Table of effective electron mass, effective hole mass and band gap for a set of crystals that contain indium

Calculations with LDA in PySCF 2.15.1 have now been completed for 9 crystals that contain indium, and the table presents the resulting effective electron mass, effective hole mass and band gap. The structures used here were relaxed beforehand with PBEsol. The mean atomic mass listed in the table is not a result of the calculations but follows directly from the chemical formula.

| crystal | mean atomic mass (u) | electron mass (mₑ) | hole mass (mₑ) | band gap (eV) |
|---|---|---|---|---|
| ScInN2 (P4/nmm) | 46.9 | 0.289 | 0.49 | 0.4 |
| InAgI2 (I4/mcm) | 119.1 | 0.353 | 0.35 | 0.4 |
| Al2InSb2As (I-4m2) | 81.2 | 0.042 | 0.09 | 0.4 |
| InP (zinc blende) | 72.9 | 0.033 | 0.09 | 0.4 |
| Al2InSb3 (P3m1) | 89.0 | 0.149 | 0.13 | 0.5 |
| Al2InAs3 (P3m1) | 65.6 | 0.063 | 0.16 | 0.7 |
| InTlAg2I4 (I422) | 130.3 | 0.363 | 0.43 | 0.7 |
| AlIn4P5 (R3m) | 64.1 | 0.065 | 0.15 | 0.7 |
| Al2InAsP2 (P3m1) | 50.9 | 0.338 | 0.24 | 1.3 |

A larger effective hole mass is, for the most part, accompanied by a larger effective electron mass. The comparison of ScInN2 with InAgI2 runs against this tendency. Although the effective hole mass of ScInN2 is larger, at 0.49 mₑ compared with 0.35 mₑ, its effective electron mass of 0.289 mₑ is smaller than the 0.353 mₑ of InAgI2. For the 5 entries that contain aluminium, the mean effective hole mass amounts to 0.15 mₑ, as against 0.34 mₑ for the remainder. Band gaps calculated with LDA are usually smaller than measured ones. These calculations leave open whether all of the crystals can actually be made, and some of them have so far existed only on paper.